**Films that contain sulfur: electron affinity and ionisation energy**

Listed here are 16 films that contain sulfur, each with its electron affinity and ionisation energy as calculated in VASP at the r2SCAN level. Before these calculations, all structures were relaxed with LDA.

```
crystal	crystal structure	film	electron affinity (eV)	ionisation energy (eV)
Sb4Te3S3(010)	C2/m	4.1 Å	3.52	5.040
MgZn3CdS5(11-20)	R3m	5.8 Å	3.17	6.279
PdPtSe2S2(010)	P2_1/c	5.6 Å	4.94	5.244
Mg2SeS(11-20)	R3m	18.2 Å	2.91	6.522
Ge5Te4S(010)	Cm	4.1 Å	3.94	4.592
Ba2SrS3(001)	–	9 Å, Ba at the surface	1.37	3.685
ZnS(10-10)	P6_3mc	10.8 Å	3.71	5.299
GeSnS2(010)	Cm	3.9 Å	3.71	5.077
Ga2S3(100)	Imm2	12.6 Å	3.95	6.239
SrS(001)	–	9 Å, Sr at the surface	1.80	4.676
NaLuS2(11-20)	R-3m	7.6 Å	2.34	5.324
CuAsS(100)	Pnma	16.8 Å	4.18	4.312
Pb5SeS4(110)	I4/mmm	5.9 Å	2.65	4.338
ZrSnS4(110)	Imma	5.1 Å	4.91	6.198
PbS(001)	rock salt	14.6 Å	3.31	4.218
Pb3TeSeS(11-20)	P3m1	8.6 Å	3.51	4.806
```

The electron affinity does not follow the ionisation energy in any recognisable pattern across this set. The largest electron affinity in the table belongs to PdPtSe2S2(010) (4.94 eV), and the smallest to Ba2SrS3(001) (1.37 eV).